### Table of mean nearest-neighbour distance and maximum zone-centre phonon frequency without LO shift for crystals of three elements

For 6 crystals of three elements, the mean nearest-neighbour distance and maximum zone-centre phonon frequency without LO shift were computed with r2SCAN using VASP 6.6.1, and the results are given in the table. As a quantity determined by the formula, the mean atomic mass is not among the calculated results.

| crystal | structure | mean nearest-neighbour distance (Å) | mean atomic mass (u) | max. phonon at Γ, no LO shift (cm⁻¹) |
|---|---|---|---|---|
| CaBrCl | Cmmm | 2.794 | 51.81 | 235.8 |
| YOF | R-3m | 2.314 | 41.30 | 483.7 |
| Cd4Te3S | Pmm2 | 2.699 | 108.06 | 253.5 |
| Be2SeS | I-42d | 2.148 | 32.26 | 634.6 |
| PbSnS2 | R-3m | 2.932 | 97.51 | 229.3 |
| InAuO2 | R-3m | 2.085 | 85.95 | 643.9 |

Values of the mean nearest-neighbour distance extend from 2.932 Å in the case of PbSnS2 to 2.085 Å in the case of InAuO2. Here the maximum zone-centre phonon frequency without LO shift and the mean nearest-neighbour distance place the crystals in precisely opposite orders.